Calculations with PBEsol in VASP 6.6.1 were carried out for 11 crystals of space group P-6m2. The table gives the resulting densities of states near the Fermi level. The atomic positions and cell parameters were fixed at the result of a preceding relaxation with PBE+D3(BJ). Mean atomic masses are included for reference. They follow from the formula and are not outputs of the calculations.

| crystal | DOS within 0.2 eV of the Fermi level (states/eV per atom) | mean atomic mass (u) |
|---|---|---|
| NbBiTe4 | 0.858 | 135.4 |
| ReWTe2S2 | 0.381 | 114.9 |
| TaReTe2S2 | 0.581 | 114.4 |
| NbBiSe4 | 0.840 | 103.0 |
| ReMoTe2S2 | 0.422 | 100.2 |
| VReSe2S2 | 0.706 | 76.5 |
| VWSe2S2 | 0.448 | 76.1 |
| PtMoS4 | 0.551 | 69.9 |
| ReMoS4 | 0.553 | 68.4 |
| VSnSe2S2 | 0.582 | 65.3 |
| VMoSe2S2 | 0.448 | 61.5 |

No clear relation between the density of states near the Fermi level and the mean atomic mass can be seen in this table. Of the crystals in the table, NbBiTe4 has the highest density of states near the Fermi level at 0.858 states/eV per atom, and ReWTe2S2 the lowest at 0.381 states/eV per atom. Although the density of states near the Fermi level is almost identical for TaReTe2S2 (0.581 states/eV per atom) and VSnSe2S2 (0.582 states/eV per atom), the mean atomic mass is 114.4 u for the former and 65.3 u for the latter.